Here we give the elastic constant C12, shear modulus and band gap of 6 crystals that contain cadmium. The values come from r2SCAN calculations in GPAW 26.7.0.

| crystal | C12 (GPa) | shear modulus (GPa) | band gap (eV) |
|---|---|---|---|
| ZnCd3S4 (P-43m) | 57.3 | 20.81 | 1.723 |
| In2CdSnP4 (I-42m) | 52.7 | 33.29 | 0.901 |
| Cd2SeS (R3m) | 44.8 | 16.26 | 1.123 |
| AlCd2CuTe4 (I-42m) | 38.4 | 19.14 | 1.310 |
| ZnCd2Te2Se (P3m1) | 34.0 | 17.68 | 0.859 |
| Li2CdPb (Heusler) | 32.6 | 17.30 | 0.000 |

The band gap ranges from 0.000 eV for Li2CdPb to 1.723 eV for ZnCd3S4. Crystals with a higher elastic constant C12 mostly have a larger band gap as well. There are exceptions. Compare In2CdSnP4 and AlCd2CuTe4: elastic constant C12 52.7 GPa and 38.4 GPa, band gap 0.901 eV and 1.310 eV. Here the crystal with the higher elastic constant C12 has the smaller band gap, against the trend.